## Maximum shift of a host atom and defect formation energy in aluminium interstitials

What follows is a table of maximum shift of a host atom and defect formation energy for 8 aluminium interstitials, all of it calculated with PBE in the unnamed code.

\begin{tabular}{lrrrr}
\hline
crystal & crystal structure & defect & max. shift of a host atom (Å) & defect formation energy (eV) \\
\hline
ZnAl6SiN8 & Pm & Al interstitial, cell of 33 atoms & 1.048 & 7.138 \\
Al3BN4 & Cmc2\_1 & Al interstitial, cell of 33 atoms & 0.908 & 5.736 \\
GaAlP2 & Pmn2\_1 & Al interstitial, cell of 33 atoms & 0.141 & 3.799 \\
AlP & zinc blende & Al interstitial, cell of 55 atoms & 0.099 & 3.718 \\
MgAlInO4 & R3m & Al interstitial, cell of 29 atoms & 0.886 & 3.403 \\
Al2GaIn3P6 & P-4m2 & Al interstitial, cell of 25 atoms & 0.444 & 3.148 \\
AlGa2As2N & Pm & Al interstitial, cell of 25 atoms & 1.127 & 1.413 \\
BaCaAl4 & Pmmm & Al interstitial, cell of 25 atoms & 0.906 & 0.104 \\
\hline
\end{tabular}

The Al interstitial in AlGa2As2N has the largest maximum shift of a host atom here (1.127 Å), while the Al interstitial in AlP sits at the other end with 0.099 Å. There is no obvious pattern connecting the maximum shift of a host atom with the defect formation energy in this set. I treat the defects as neutral and quote their energies for atoms exchanged with the pure elements.